Calculations with r2SCAN+D3(BJ) in VASP give the volume per atom, band gap and formation energy of the 7 crystals of two elements listed here.

```
crystal  structure  volume per atom (Å³)  band gap (eV)  formation energy (eV/atom)
As4Se3        R-3m                  22.8          0.000                       -0.06
LiCl     CsCl type                  16.8          5.568                       -1.83
LaTe2         Pmmn                  31.7          0.000                       -1.65
Sb8Se9        R-3m                  27.6          0.000                       -0.24
GeO2        P6_222                  16.3          3.978                       -1.72
TaTe2         C2/m                  26.5          0.000                       -0.42
GdAs     rock salt                  25.0          0.000                       -1.77
```

The largest volume per atom in the table belongs to LaTe2 (31.7 Å³), the smallest to GeO2 (16.3 Å³). There is a tendency for the band gap to be smaller where the volume per atom is larger. LiCl and GeO2 go against this tendency. The volume per atom of LiCl is larger (16.8 Å³ against 16.3 Å³), while its band gap is larger: 5.568 eV against 3.978 eV.